### Table of Fermi velocity, density of states near the Fermi level, density and lattice parameter a for crystals of space group P3m1 that contain rhodium

For 6 crystals of space group P3m1 that contain rhodium, the Fermi velocity, density of states near the Fermi level, density and lattice parameter a were calculated with PBE in Quantum ESPRESSO and are given below.

| crystal | mean Fermi velocity (×10⁵ m/s) | DOS within 0.2 eV of the Fermi level (states/eV per atom) | density (g/cm³) | a (Å) |
|---|---|---|---|---|
| NiPt2Rh | 2.920 | 1.660 | 15.975 | 2.7293 |
| AgRhRu2 | 3.972 | 1.087 | 11.578 | 2.7354 |
| Co2NiRh | 3.000 | 1.076 | 9.722 | 2.5913 |
| AgRhIr2 | 4.314 | 1.028 | 16.364 | 2.7550 |
| Co2AgRh | 3.739 | 0.789 | 10.049 | 2.6841 |
| Al2NiRh | 3.747 | 0.648 | 6.422 | 2.8131 |

In the table, Co2NiRh has the smallest lattice parameter a, 2.5913 Å, and Al2NiRh the largest, 2.8131 Å. The lattice parameter a follows the Fermi velocity in most cases: a higher Fermi velocity, a larger lattice parameter a. AgRhRu2 has a higher Fermi velocity than Al2NiRh, 3.972 ×10⁵ m/s against 3.747 ×10⁵ m/s, but a smaller lattice parameter a, 2.7354 Å against 2.8131 Å. This runs against the trend.